Calculated defect formation energy and density of states near the Fermi level for a set of point defects in crystals that contain sulfur

We report the defect formation energy and density of states near the Fermi level of 7 point defects in crystals that contain sulfur. All values were obtained from PBE+D3(BJ) calculations performed with GPAW 26.7.0.

```
crystal    crystal structure                                                                              defect  defect formation energy (eV)  DOS within 0.4 eV of the Fermi level (states/eV per atom)
VWS4                    Amm2  S vacancy (next to 3 V), −3% biaxial strain in the (10-10) plane, cell of 23 atoms                          2.09                                                        0.2
Ta2PdS6                 C2/m                                           S vacancy (site 2 of 3), cell of 26 atoms                          2.82                                                        0.3
NbSnS4                 P-3m1                                          S vacancy (next to 3 Nb), cell of 23 atoms                          2.59                                                        0.3
Hf2TeSe2S               P3m1                                          Se vacancy (site 2 of 2), cell of 23 atoms                          3.93                                                        0.3
NbPtSe3S                P3m1                                                        Nb vacancy, cell of 23 atoms                          3.64                                                        0.4
TaNb3S8                 P2/m                                          Nb vacancy (site 3 of 3), cell of 23 atoms                          5.00                                                        0.5
TaNbSe3S                P3m1                                   S-on-Ta antisite (next to 6 Se), cell of 36 atoms                          3.92                                                        0.6
```

The density of states near the Fermi level ranges from 0.2 states/eV per atom for the S vacancy in VWS4 to 0.6 states/eV per atom for the S-on-Ta antisite in TaNbSe3S. A higher defect formation energy is, for the most part, accompanied by a higher density of states near the Fermi level. A counterexample is given by the Se vacancy in Hf2TeSe2S and the Nb vacancy in NbPtSe3S. With a defect formation energy of 3.93 eV, the Se vacancy in Hf2TeSe2S exceeds the Nb vacancy in NbPtSe3S (3.64 eV) in this respect, but its density of states near the Fermi level, 0.3 states/eV per atom, is lower than the 0.4 states/eV per atom found for the Nb vacancy in NbPtSe3S. The energies listed correspond to neutral defects, with the pure elements serving as the reservoir for exchanged atoms.